Here you will find 6 crystals that contain oxygen with their band gap, effective electron mass and mean nearest-neighbour distance, each value calculated using r2SCAN as implemented in VASP.

| crystal | structure | band gap (eV) | electron mass (mₑ) | mean nearest-neighbour distance (Å) |
|---|---|---|---|---|
| SnSO3 | P2_1/m | 3.294 | 0.73 | 1.6788 |
| TiSi2Ge4SnO16 | Pmm2 | 2.198 | 1.36 | 1.8397 |
| Hf3Ti2O10 | I4/mmm | 1.779 | 2.13 | 2.1330 |
| NaSbO3 | Cmcm | 1.607 | 0.44 | 2.0533 |
| VSn3O8 | Immm | 0.965 | 2.96 | 1.9865 |
| LaMgNO | P4/mmm | 0.637 | 0.26 | 2.3361 |

Looking down the table, you will see that a smaller band gap mostly comes with a larger mean nearest-neighbour distance, although not in every case. Compare Hf3Ti2O10 with VSn3O8. The mean nearest-neighbour distance is 2.1330 Å for Hf3Ti2O10 and 1.9865 Å for VSn3O8, so Hf3Ti2O10 has the larger mean nearest-neighbour distance. Even so, its band gap is larger: 1.779 eV against 0.965 eV. At 2.3361 Å, LaMgNO tops the table in mean nearest-neighbour distance, while SnSO3 sits at the bottom with 1.6788 Å.